Listed here are 17 crystals that contain oxygen together with their band gaps. The values were computed with HSE06 in the unnamed plane-wave code. Unlike the other columns, the mean atomic mass was not calculated but derived from the formula.

```
crystal                    band gap (eV)  mean atomic mass (u)
BaZrO3 (cubic perovskite)            4.7                 55.31
SiGe2SnO8 (Immm)                     4.2                 35.00
Mg2VO3 (Immm)                        3.3                 24.59
SrFeO3 (cubic perovskite)            0.0                 38.29
Ca3Nb2O8 (C2/m)                      5.8                 33.39
Sc3Ga4InO12 (C2/m)                   4.4                 36.03
TiSnO4 (I-4m2)                       4.0                 38.43
Ca2Co2O5 (P4/mmm)                    0.0                 30.89
Sr2TiPtO6 (I4/m)                     2.6                 51.42
BeO (rock salt)                     10.4                 12.51
HfGeO4 (I4_1/a)                      6.2                 52.52
PbTiO3 (R3m)                         3.6                 60.61
Ba2IrO4 (I4/mmm)                     0.0                 75.84
BaNiO2 (Cmcm)                        2.8                 57.01
MnO (P4_2/mmc)                       0.0                 35.47
LuYAl2O6 (P4/mmm)                    4.5                 41.38
Zn4Si3GeO12 (R3)                     5.2                 30.52
```

The band gap does not follow the mean atomic mass in any evident way here. With a mean atomic mass of 30.89 u, Ca2Co2O5 is close to Zn4Si3GeO12 (30.52 u). The band gap of the two is nonetheless quite different, 0.0 eV for Ca2Co2O5 and 5.2 eV for Zn4Si3GeO12.

Calculations of this kind do not show whether all of these crystals can be made, and some of them exist only on paper.